This entry gives the calculated formation energy and mean nearest-neighbour distance for 10 crystals that contain niobium, obtained with r2SCAN in VASP.

```
crystal	structure	formation energy (eV/atom)	mean nearest-neighbour distance (Å)
TiNb4N5	C2/m	-1.35	2.152
Zr4NbN5	Immm	-1.82	2.264
YNbN2	P3m1	-1.48	2.270
TaNbP2	P-6	-0.51	2.439
Nb4AsP3	Cm	-1.02	2.548
NbSi2	P6_222	-0.53	2.574
TiNbCu2	P4mm	-0.01	2.594
NbCo2Pt	P4/mmm	-0.31	2.632
Nb3W2Mo2	Fmm2	-0.03	2.743
Nb2PtRu	P4/mmm	-0.44	2.769
```

Of all entries, TiNbCu2 has the highest formation energy (-0.01 eV/atom) and Zr4NbN5 the lowest formation energy (-1.82 eV/atom). The mean nearest-neighbour distance and the formation energy mostly rise together: a larger mean nearest-neighbour distance usually comes with a higher formation energy. One exception involves Nb2PtRu and TiNbCu2. The mean nearest-neighbour distance of Nb2PtRu (2.769 Å) exceeds that of TiNbCu2 (2.594 Å), while its formation energy (-0.44 eV/atom) is lower than that of TiNbCu2 (-0.01 eV/atom).